Calculations with PET-MAD-S 1.6+D3(BJ) in UPET 0.3.1 provided the volume per atom, estimated Vickers hardness, transverse speed of sound and density of the 9 crystals that contain antimony in the table.

| crystal | volume per atom (Å³) | estimated Vickers hardness (GPa) | transverse speed of sound (km/s) | density (g/cm³) |
|---|---|---|---|---|
| Ga5SbAs2P2 (R3m) | 22.52 | 6 | 2.84 | 5.029 |
| Al4SbAs3 (Amm2) | 24.15 | 5 | 3.03 | 3.907 |
| Al3Ga3Sb3As2P (P31m) | 25.00 | 5 | 2.74 | 4.629 |
| In10SbAsP8 (Pm) | 26.42 | 4 | 2.35 | 5.006 |
| Ga3In3Sb2As4 (Cm) | 27.13 | 4 | 2.30 | 5.594 |
| GaSb (zinc blende) | 28.41 | 4 | 2.27 | 5.595 |
| Ga2InSb3 (Imm2) | 30.31 | 4 | 2.13 | 5.657 |
| GaInSb2 (P-4m2) | 31.37 | 4 | 2.05 | 5.664 |
| AlGaIn2Sb4 (Cm) | 31.43 | 4 | 2.10 | 5.371 |

Among the listed crystals, the transverse speed of sound is highest for Al4SbAs3 (3.03 km/s) and lowest for GaInSb2 (2.05 km/s). Crystals with a higher transverse speed of sound tend to have a smaller volume per atom, although not without exception. Compared with Ga5SbAs2P2, Al4SbAs3 has a higher transverse speed of sound (3.03 km/s against 2.84 km/s) and nevertheless a larger volume per atom (24.15 Å³ against 22.52 Å³). The 5 crystals that contain indium have a mean transverse speed of sound of 2.19 km/s, compared with 2.72 km/s for the others.